**Table of lattice parameter a, bulk modulus, lattice parameter b and density for crystals of space group P2/m that contain sulfur**

This table holds 9 crystals of space group P2/m that contain sulfur. Each row gives the lattice parameter a, bulk modulus, lattice parameter b and density, calculated with MACE-MPA-0+D3(BJ) in MACE 0.3.16.

<table>
<tr><th>crystal</th><th>a (Å)</th><th>bulk modulus (GPa)</th><th>b (Å)</th><th>density (g/cm³)</th></tr>
<tr><td>PtSnSe2S2</td><td>5.58</td><td>54</td><td>3.7172</td><td>6.748</td></tr>
<tr><td>ZrPtS4</td><td>5.68</td><td>51</td><td>3.6251</td><td>5.655</td></tr>
<tr><td>HfPtS4</td><td>5.74</td><td>50</td><td>3.5925</td><td>6.969</td></tr>
<tr><td>ZrSnS4</td><td>5.77</td><td>47</td><td>3.6465</td><td>4.170</td></tr>
<tr><td>ZrHf2TiS8</td><td>6.16</td><td>45</td><td>3.5571</td><td>4.919</td></tr>
<tr><td>TiPtS4</td><td>5.65</td><td>40</td><td>3.4841</td><td>5.458</td></tr>
<tr><td>Bi2SeS2</td><td>7.01</td><td>38</td><td>4.0482</td><td>7.043</td></tr>
<tr><td>Bi4Te3S3</td><td>7.15</td><td>38</td><td>4.1856</td><td>7.277</td></tr>
<tr><td>Bi4TeSe2S3</td><td>7.10</td><td>37</td><td>4.1246</td><td>7.220</td></tr>
</table>

Bi4TeSe2S3 shows the lowest bulk modulus, 37 GPa. PtSnSe2S2 shows the highest, 54 GPa. As a rule, a larger lattice parameter a comes with a lower bulk modulus. The rule is a tendency, not a law. An exception is HfPtS4 against TiPtS4: HfPtS4 has the larger lattice parameter a of the two (5.74 Å against 5.65 Å), yet its bulk modulus of 50 GPa is higher than that of TiPtS4 (40 GPa). Go down the group in the series TiPtS4 40 GPa, ZrPtS4 51 GPa, HfPtS4 50 GPa. The bulk modulus goes up and down. The mean bulk modulus is 38 GPa for the 3 crystals that contain bismuth and 48 GPa for all others.

Not every crystal here is known to be makeable. These calculations do not settle that, and some crystals exist only on paper.